Using Quantum ESPRESSO 7.5 with PBEsol+D3(BJ), the band gaps were calculated for 7 crystals of space group Imm2, and the table below gives the values. Before these calculations, all structures were relaxed with r2SCAN. The mean atomic mass in the table is not a result of the calculations but follows from the formula.

| crystal | mean atomic mass (u) | band gap (eV) |
|---|---|---|
| In5As3P2 | 86.08 | 0.0 |
| Cd2HgTe2S | 118.78 | 0.0 |
| Al2InSbAs2 | 73.40 | 0.4 |
| Al3Ga2Sb4As | 78.24 | 0.4 |
| Ga5As3P2 | 63.53 | 0.8 |
| Al3Ga2AsP4 | 41.92 | 1.4 |
| Zn3SeS2 | 56.54 | 1.6 |

In most cases, a crystal with a larger band gap has a lower mean atomic mass. Compared with Al3Ga2AsP4, Zn3SeS2 has the larger band gap (1.6 eV against 1.4 eV). Even so, its mean atomic mass is higher: 56.54 u against 41.92 u.